For 14 films that contain cobalt, the maximum atomic spin moment, work function and density of states near the Fermi level were calculated with revPBE. The calculations were performed with SIESTA, and the results are collected in the table. Prior to these calculations, all structures had been relaxed with PBEsol.

```
crystal,crystal structure,film,max. spin moment of an atom (μB),work function (eV),DOS within 0.2 eV of the Fermi level (states/eV per atom)
CoNiPd(11-20),P3m1,5.2 Å,2.01,4.075,1.16
AlCo2Pt(110),Pmmm,8.5 Å,1.54,4.586,1.29
AlCo(10-10),R-3m,5.4 Å,1.36,3.933,0.85
FeCo4(110),I4/mmm,3.5 Å,2.99,4.141,1.18
FeCoNi(100),I4mm,4.9 Å,2.90,3.850,1.18
ZrTiCoSi2(100),I-4m2,7.5 Å,0.78,3.617,0.68
FeCoO2(110),P4/mmm,6.3 Å,3.74,3.461,0.91
Mn2CoNiP2(010),P2_1/m,3.4 Å,3.18,4.243,0.66
CoCu2(110),I4/mmm,5.2 Å,1.82,4.286,0.87
CoCu3Ag(010),Imm2,3.6 Å,1.85,4.284,0.91
CoCuPt2(110),Pmmm,8.6 Å,2.02,4.885,0.99
MnCoNiPd(110),Pmm2,8.5 Å,3.99,4.438,0.88
Fe2CoPd(110),P4/mmm,3.8 Å,2.97,4.272,0.87
Fe2Co3Ni3(111),–,"8 Å, Co at the surface",2.84,4.641,0.93
```

For the crystals in the table, the maximum atomic spin moment gives no clear indication of the density of states near the Fermi level.